Calculation results for crystals of space group Amm2, Fermi velocity and formation energy

This table holds calculated Fermi velocity and formation energy for 8 crystals of space group Amm2. The method was r2SCAN, run in GPAW.

```
crystal	mean Fermi velocity (×10⁵ m/s)	formation energy (eV/atom)
ZrNbFe2	2.5	0.2604
YNbCoAu	3.9	-0.1385
ZrNbCu2	2.1	0.0283
ZrNbPt2	4.0	-0.8188
VMoB2	4.6	-0.7248
VCrB2	3.6	-0.6488
VWB2	4.9	-0.6858
ZrNbIr2	4.1	-0.7527
```

In most pairs of crystals, the one with the higher Fermi velocity has the lower formation energy. VWB2 is an exception. Its Fermi velocity is higher than that of ZrNbPt2, 4.9 ×10⁵ m/s against 4.0 ×10⁵ m/s. Yet its formation energy is higher, -0.6858 eV/atom against -0.8188 eV/atom. One element moves down a group in the series VCrB2 3.6 ×10⁵ m/s, VMoB2 4.6 ×10⁵ m/s, VWB2 4.9 ×10⁵ m/s. The Fermi velocity goes up every time.